# Table of calculated density of states near the Fermi level and density: crystals of three elements

The table below lists the density of states near the Fermi level and density of 8 crystals of three elements. All values were calculated with PBEsol in VASP 6.6.1.

| crystal | structure | DOS within 0.2 eV of the Fermi level (states/eV per atom) | density (g/cm³) |
|---|---|---|---|
| MgCuP | P6_3/mmc | 0.110 | 4.31 |
| AlBSb2 | P3m1 | 0.113 | 5.00 |
| VCrP8 | C2 | 0.301 | 3.91 |
| SiGeSn2 | Fmm2 | 0.371 | 6.38 |
| Al2CoNi | P2_1 | 0.764 | 6.00 |
| CrGaCo2 | Heusler | 1.007 | 8.87 |
| HfCrFe2 | P4/mmm | 1.072 | 11.21 |
| NiPt2Ru | Heusler | 1.299 | 16.47 |

The density ranges from 3.91 g/cm³ for VCrP8 to 16.47 g/cm³ for NiPt2Ru. The density of states near the Fermi level and the density mostly move in the same direction. A crystal with a higher density of states near the Fermi level usually also has a higher density. One exception: VCrP8 has a higher density of states near the Fermi level than MgCuP (0.301 states/eV per atom against 0.110 states/eV per atom), while the density of VCrP8 is lower (3.91 g/cm³ against 4.31 g/cm³).